We take 7 crystals that contain yttrium and compare their density, Fermi velocity and formation energy, calculated with PBE using CP2K.

| crystal | density (g/cm³) | mean Fermi velocity (×10⁵ m/s) | formation energy (eV/atom) |
|---|---|---|---|
| LuYBiP (R3m) | 8.0 | 5.791 | −1.201 |
| YTaC2 (R-3m) | 9.3 | 5.716 | −0.608 |
| YNbC2 (R-3m) | 6.5 | 5.075 | −0.491 |
| YGe (Cmcm) | 5.8 | 4.586 | −0.898 |
| YNb (R-3m) | 6.4 | 4.402 | 0.478 |
| YNb (CsCl type) | 6.4 | 3.743 | 0.559 |
| Y2GaAg (P4/mmm) | 6.2 | 3.414 | −0.488 |

The formation energy spans from LuYBiP, at −1.201 eV/atom, to YNb (CsCl type), at 0.559 eV/atom. Fermi velocity and formation energy roughly move against each other: where the Fermi velocity is higher, the formation energy is mostly lower. Take YTaC2 and YGe: the Fermi velocity is higher for YTaC2 (5.716 ×10⁵ m/s against 4.586 ×10⁵ m/s), but the formation energy is higher (−0.608 eV/atom against −0.898 eV/atom). The 3 crystals that contain niobium have a mean formation energy of 0.182 eV/atom. For the others it is −0.799 eV/atom.